### The bulk modulus, elastic constant C33 and transverse speed of sound of crystals that contain gallium from calculations

This table gives calculated bulk modulus, elastic constant C33 and transverse speed of sound for 12 crystals that contain gallium. All values come from MACE-MPA-0 calculations that we run in MACE.

| crystal | bulk modulus (GPa) | C33 (GPa) | transverse speed of sound (km/s) |
|---|---|---|---|
| NaGaSe2 (I-42d) | 28 | 24 | 1.47 |
| GaInBi2 (P3m1) | 34 | 61 | 1.29 |
| AlGa2Sb3 (I-4m2) | 50 | 71 | 2.28 |
| Ga2SiS (I-42d) | 63 | 79 | 2.68 |
| YGa2 (P6/mmm) | 74 | 80 | 2.97 |
| Al2Ga3Sb3As2 (R3m) | 54 | 107 | 2.36 |
| AlGa2SbAs2 (P3m1) | 55 | 112 | 2.39 |
| AlGa5Sb3As3 (P3m1) | 54 | 117 | 2.34 |
| AlGa4P5 (I-4) | 83 | 122 | 3.38 |
| ScGaO3 (R-3c) | 135 | 149 | 3.81 |
| ScGaO3 (R32) | 177 | 265 | 3.94 |
| AlGaIn2O6 (P-6m2) | 168 | 269 | 3.58 |

Most crystals follow one pattern here: the higher the bulk modulus, the higher the elastic constant C33. YGa2 does not follow this trend. Its bulk modulus is higher than that of AlGa5Sb3As3 (74 GPa against 54 GPa), but its elastic constant C33 is lower (80 GPa against 117 GPa). For the elastic constant C33, we find a mean of 228 GPa among the 3 crystals that contain oxygen and a mean of 86 GPa among the others. At 269 GPa, the elastic constant C33 of AlGaIn2O6 is the highest elastic constant C33 in the table. The lowest elastic constant C33 belongs to NaGaSe2, with 24 GPa.